Minimum optical phonon frequency and entropy at 298 K of crystals of three elements

Calculated minimum optical phonon frequency and entropy at 298 K are tabulated for 13 crystals of three elements. Calculations were done with PET-OMAD-S in UPET.

| crystal | structure | min. optical phonon at Γ (cm⁻¹) | entropy at 298 K (J/(K·mol of atoms)) |
|---|---|---|---|
| HfNbC2 | P4/mmm | 178.19 | 19.0 |
| Zn2TeS | P3m1 | 47.61 | 36.1 |
| KSnSb | P6_3mc | 32.42 | 47.3 |
| Zn2SeS | P-4m2 | 78.06 | 32.9 |
| GaAgTe2 | I-42d | 31.77 | 44.5 |
| LuPdSb | half-Heusler | 138.03 | 40.6 |
| SnPbTe2 | R-3m | 35.54 | 52.9 |
| ZrCo2Si2 | I4/mmm | 171.06 | 22.7 |
| ZrHfC2 | P4/mmm | 162.82 | 19.0 |
| MgZn2Se3 | I-4m2 | 60.07 | 35.6 |
| CdZnS2 | P3m1 | 53.86 | 33.3 |
| ZnGeN2 | R-3m | 102.62 | 19.6 |
| Ga2SbP | P3m1 | 51.89 | 33.3 |

Averaged over the 3 crystals that contain tellurium, the entropy at 298 K is 44.5 J/(K·mol of atoms). Over the remaining crystals it is 30.3 J/(K·mol of atoms). Where the minimum optical phonon frequency is higher, the entropy at 298 K is usually lower. Against this trend, the entropy at 298 K of LuPdSb (40.6 J/(K·mol of atoms)) is higher than that of CdZnS2 (33.3 J/(K·mol of atoms)), even though the minimum optical phonon frequency of LuPdSb (138.03 cm⁻¹) is higher than that of CdZnS2 (53.86 cm⁻¹). Another exception is given by SnPbTe2 and GaAgTe2. The minimum optical phonon frequency of SnPbTe2 is higher, at 35.54 cm⁻¹ against 31.77 cm⁻¹, but its entropy at 298 K of 52.9 J/(K·mol of atoms) is higher than that of GaAgTe2, which is 44.5 J/(K·mol of atoms).